### The gap between filled and empty levels and maximum atomic spin moment of point defects in crystals that contain oxygen compared

The table below lists the gap between filled and empty levels and maximum atomic spin moment of 10 point defects in crystals that contain oxygen, all calculated with mBJ in VASP. Before these calculations, the structures were relaxed with PBE, a different method.

| crystal | crystal structure | defect | gap between filled and empty levels (eV) | max. spin moment of an atom (μB) |
|---|---|---|---|---|
| Li2TaNbO6 | R3 | Ta vacancy, cell of 39 atoms | 0.000 | 0.9 |
| Mg3ZnO4 | Pm-3m | H interstitial, cell of 33 atoms | 0.029 | 0.3 |
| ScPO4 | I-4 | Pb-doped, cell of 24 atoms | 1.271 | 0.2 |
| GeSn3O8 | Immm | Ga-doped, cell of 24 atoms | 0.000 | 0.2 |
| LaYO3 | Cm | 11.1% N | 2.512 | 0.5 |
| CsHSO4 | P2_1/c | F-doped, cell of 28 atoms | 5.069 | 0.3 |
| MgZn2CdO4 | Amm2 | 25% Fe | 0.264 | 3.6 |
| Ba2ZrTiO6 | Fm-3m | 8.33% N | 1.743 | 0.6 |
| MgZnO2 | P3m1 | Zn vacancy, cell of 35 atoms | 0.111 | 0.5 |
| Y2TaNbO8 | C2 | 6.25% N | 2.748 | 0.6 |

The 3 crystals that contain magnesium have a mean gap between filled and empty levels of 0.135 eV, while the others average 1.906 eV. Sorting the crystals by maximum atomic spin moment leaves the gap between filled and empty levels scattered, so within this table the two are not clearly related.